Computed band gaps for crystals of space group R-3

For 14 crystals of space group R-3, the band gaps were computed with PBE in VASP 6.6.1, and the results appear in the table. All crystal structures had been relaxed beforehand using PBEsol. No calculation was needed for the mean atomic mass, which followed from each formula.

```
crystal    mean atomic mass (u)  band gap (eV)
GaCuC2O6                  25.33            0.6
Al2O3                     20.39            5.8
InCuC2O6                  29.84            0.3
La4Hf3O12                 67.53            4.3
NaNbO3                    32.78            4.1
Na2TaOsO6                 51.32            0.0
AlCuC2O6                  21.05            1.4
LiNbO3                    29.57            4.0
KSbO3                     41.77            2.9
AlInTe3                  104.92            0.0
La4Zr3O12                 53.75            4.0
Si                        28.09            0.0
AlGa3O6                   33.21            3.3
MgMn4S6                   39.67            0.0
```

In this table, the band gap and the mean atomic mass showed no clear relation to each other. For the 11 crystals that contain oxygen, the average band gap was 2.8 eV. The remaining crystals averaged 0.0 eV. As is typical for PBE, the calculated band gaps tended to fall below measured values.